For this exercise I calculated the formation energy and mean nearest-neighbour distance of 7 crystals that contain tantalum with PBEsol, running GPAW, and collected the results in the table below. I did not calculate the mean atomic mass. It comes directly from the chemical formula.

```
crystal	formation energy (eV/atom)	mean atomic mass (u)	mean nearest-neighbour distance (Å)
TaNbRh6 (P4/mmm)	-0.580	111	2.72
Ta2ReW3 (Cmm2)	-0.038	183	2.71
ZrTa7Si8 (Pmmm)	-0.337	99	2.59
Ta2WGe3 (Cmcm)	0.285	127	2.55
Hf5TaC4 (P-3m1)	-0.708	112	2.22
TaAlSe2O2 (Cmmm)	-1.492	66	2.15
YTaO4 (P2/c)	-3.335	56	1.98
```

No crystal in the table has a formation energy above that of Ta2WGe3 (0.285 eV/atom) or below that of YTaO4 (-3.335 eV/atom). As a rule, where the formation energy is higher, the mean atomic mass is higher too. Not every pair fits. The mean atomic mass of ZrTa7Si8 is lower than that of Hf5TaC4 (99 u against 112 u), although the formation energy of ZrTa7Si8 is higher (-0.337 eV/atom against -0.708 eV/atom).